## Crystals of three elements: formation energy, mean nearest-neighbour distance and density

Calculated values of formation energy, mean nearest-neighbour distance and density for 12 crystals of three elements follow. Method: PBE. Program: VASP. Mean atomic mass is derived from composition and is not a calculated result.

```
crystal	formation energy (eV/atom)	mean nearest-neighbour distance (Å)	density (g/cm³)	mean atomic mass (u)
ScInO3 (Pna2_1)	-2.494	2.107	5.7	41.6
Sc3InN4 (C2/c)	-1.327	2.234	5.3	38.2
Ta2GeC (Immm)	-0.185	2.268	12.1	111.6
AlMoN (P4/nmm)	-0.142	2.318	6.1	45.6
ZrSi3Ge4 (Pm)	0.030	2.456	4.9	58.2
SrCo2As2 (I4/mmm)	-0.610	2.520	6.4	71.1
Mn3Cu3Sn2 (Amm2)	0.112	2.636	8.3	74.1
Sr2Cd5Ni5 (P-6m2)	-0.064	2.693	7.0	85.9
InNi2Sb (Immm)	0.049	2.716	8.9	88.5
KAu4Ge2 (I4/mcm)	-0.126	2.744	10.2	138.9
ScAgSe2 (R-3m)	-1.042	2.781	5.8	77.7
NbTlSn2 (P6_3mc)	0.262	3.081	9.2	133.7
```

The mean atomic mass mostly follows the mean nearest-neighbour distance, being higher in crystals whose mean nearest-neighbour distance is larger. The tendency fails for Mn3Cu3Sn2 compared with Ta2GeC: mean nearest-neighbour distance 2.636 Å against 2.268 Å, yet mean atomic mass 74.1 u against 111.6 u, so its mean atomic mass is lower despite its larger mean nearest-neighbour distance.